For 9 crystals of space group R3m, the maximum zone-centre phonon frequency without LO shift and mean nearest-neighbour distance were calculated with VASP 6.6.1 at the PBE level. The results are given in the table.

```json
[
  {"crystal": "Al2Ga2InAs5", "max. phonon at Γ, no LO shift (cm⁻¹)": 355.51, "mean nearest-neighbour distance (Å)": 2.498},
  {"crystal": "MgZn4S5", "max. phonon at Γ, no LO shift (cm⁻¹)": 385.76, "mean nearest-neighbour distance (Å)": 2.366},
  {"crystal": "Mg4CdSe5", "max. phonon at Γ, no LO shift (cm⁻¹)": 314.17, "mean nearest-neighbour distance (Å)": 2.602},
  {"crystal": "Al3Ga2AsP4", "max. phonon at Γ, no LO shift (cm⁻¹)": 438.15, "mean nearest-neighbour distance (Å)": 2.392},
  {"crystal": "K4ZnBiAs", "max. phonon at Γ, no LO shift (cm⁻¹)": 286.20, "mean nearest-neighbour distance (Å)": 3.053},
  {"crystal": "Al2Ga3Sb5", "max. phonon at Γ, no LO shift (cm⁻¹)": 314.37, "mean nearest-neighbour distance (Å)": 2.693},
  {"crystal": "Ga2SbAs", "max. phonon at Γ, no LO shift (cm⁻¹)": 238.73, "mean nearest-neighbour distance (Å)": 2.543},
  {"crystal": "In5As2P3", "max. phonon at Γ, no LO shift (cm⁻¹)": 309.97, "mean nearest-neighbour distance (Å)": 2.605},
  {"crystal": "SiGe", "max. phonon at Γ, no LO shift (cm⁻¹)": 448.56, "mean nearest-neighbour distance (Å)": 2.410}
]
```

A higher maximum zone-centre phonon frequency without LO shift is, in most cases, accompanied by a smaller mean nearest-neighbour distance. A departure from this tendency is seen for Al2Ga3Sb5 and Ga2SbAs. Although the maximum zone-centre phonon frequency without LO shift of Al2Ga3Sb5 (314.37 cm⁻¹) is higher than that of Ga2SbAs (238.73 cm⁻¹), its mean nearest-neighbour distance is larger, at 2.693 Å against 2.543 Å. The maximum zone-centre phonon frequency without LO shift ranges from 238.73 cm⁻¹ for Ga2SbAs to 448.56 cm⁻¹ for SiGe.